**Computed densities of states near the Fermi level in crystals of three elements**

I ran LDA calculations in VASP 6.6.1 for 14 crystals of three elements, and the table gives the resulting densities of states near the Fermi level. The crystal structures had been relaxed with PBEsol before these calculations. I took the mean atomic mass directly from the formula, as it did not come out of the calculations.

```
crystal                DOS within 0.2 eV of the Fermi level (states/eV per atom)  mean atomic mass (u)
AlBP2 (C2/m)                                                               0.085                  24.9
Pt2SiGe (Pmma)                                                             0.168                 122.7
Al2NiCu (P4/mmm)                                                           0.220                  44.1
BaSrSi4 (I-4m2)                                                            0.290                  56.2
Al4CuAg (P4/mmm)                                                           0.311                  46.6
TiNbGe4 (F222)                                                             0.335                  71.9
Zr2AlC (P6_3/mmc)                                                          0.338                  55.4
Ni2SiGe (P2_1)                                                             0.355                  54.5
TiPdGe (P-62m)                                                             0.506                  75.6
Ti2MoN3 (P-3m1)                                                            0.509                  39.0
HfTiB2 (Pmn2_1)                                                            0.534                  62.0
TiBO3 (R-3c)                                                               0.662                  21.3
AlCoCu (half-Heusler)                                                      0.851                  49.8
Mn3Fe2Pt (P-3m1)                                                           0.993                  78.6
```

In this table the density of states near the Fermi level and the mean atomic mass showed no clear relation. The lowest density of states near the Fermi level belonged to AlBP2 (0.085 states/eV per atom) and the highest density of states near the Fermi level to Mn3Fe2Pt (0.993 states/eV per atom).